**Volume per atom, density, formation energy and effective electron mass for a set of crystals of space group Cm that contain oxygen**

The volume per atom, density, formation energy and effective electron mass of 7 crystals of space group Cm that contain oxygen are given in the table below. None of these values is measured: each was calculated with PBEsol in VASP.

```
crystal,volume per atom (Å³),density (g/cm³),formation energy (eV/atom),electron mass (mₑ)
Ba2Zr3HfSn2O12,14.475,6.632,-2.9811,0.776
LaLu3Y2O9,13.546,8.055,-3.5758,1.012
MgZn2CdO4,12.876,5.343,-1.6519,0.157
TaIn2SbO8,12.843,7.115,-1.8781,0.282
MgZn3CdO5,12.605,5.439,-1.6225,0.144
Mg5CdO6,12.547,3.639,-2.4125,0.318
Mg4ZnCdO6,12.504,4.106,-2.2232,0.299
```

If the table is arranged by increasing effective electron mass, it is arranged by decreasing formation energy at the same time. The 4 crystals that contain cadmium have a mean effective electron mass of 0.229 mₑ, whereas the others have a mean of 0.690 mₑ.